### Table of maximum atomic spin moment, substitution energy and maximum gap near the Fermi level for point defects in crystals that contain oxygen

For 12 point defects in crystals that contain oxygen, the maximum atomic spin moment, substitution energy and maximum gap near the Fermi level were calculated with PBE, using VASP. The table collects the results.

```
crystal    crystal structure                      defect  max. spin moment of an atom (μB)  substitution energy (eV)  max. gap near the Fermi level (eV)
SiO2                P4_12_12   B-doped, cell of 24 atoms                             0.192                     4.042                               5.344
LuTaO4                  P2/c  Zr-doped, cell of 24 atoms                             0.124                     1.369                               4.281
ZrO2                P4_2/nmc   Y-doped, cell of 24 atoms                             0.064                     2.085                               4.045
La2O3                  P-3m1  Ba-doped, cell of 30 atoms                             0.075                     4.246                               3.914
ZrHfO4                 P-4m2  Cu-doped, cell of 24 atoms                             0.949                    11.620                               3.296
ZnBe3O4                 Amm2   N-doped, cell of 32 atoms                             0.500                     5.622                               2.819
Mg3ZnO4                 R-3m   N-doped, cell of 72 atoms                             0.459                     5.863                               2.201
YTaO4                   P2_1   N-doped, cell of 24 atoms                             0.452                     5.021                               2.185
TiSiO4                    P2  Sb-doped, cell of 36 atoms                             0.230                     6.621                               1.997
Zn2GeSnO6                 R3   N-doped, cell of 40 atoms                             0.511                     4.388                               0.799
TiMn2SnO6                 R3  Bi-doped, cell of 40 atoms                             4.388                     6.128                               0.797
TiFeO3                   R3c  Ni-doped, cell of 40 atoms                             3.450                     0.480                               0.623
```

- There is a tendency for the maximum atomic spin moment to be smaller in crystals whose maximum gap near the Fermi level is larger.
- The tendency does not hold for Cu-doped ZrHfO4 and Sb-doped TiSiO4. The maximum gap near the Fermi level of Cu-doped ZrHfO4 is larger (3.296 eV against 1.997 eV), but its maximum atomic spin moment is larger (0.949 μB against 0.230 μB).
- Another exception: B-doped SiO2 has a larger maximum gap near the Fermi level than Y-doped ZrO2 (5.344 eV against 4.045 eV), yet its maximum atomic spin moment is larger, 0.192 μB compared with 0.064 μB.

The energies below are for neutral defects, measured against the pure elements as the source and sink of atoms.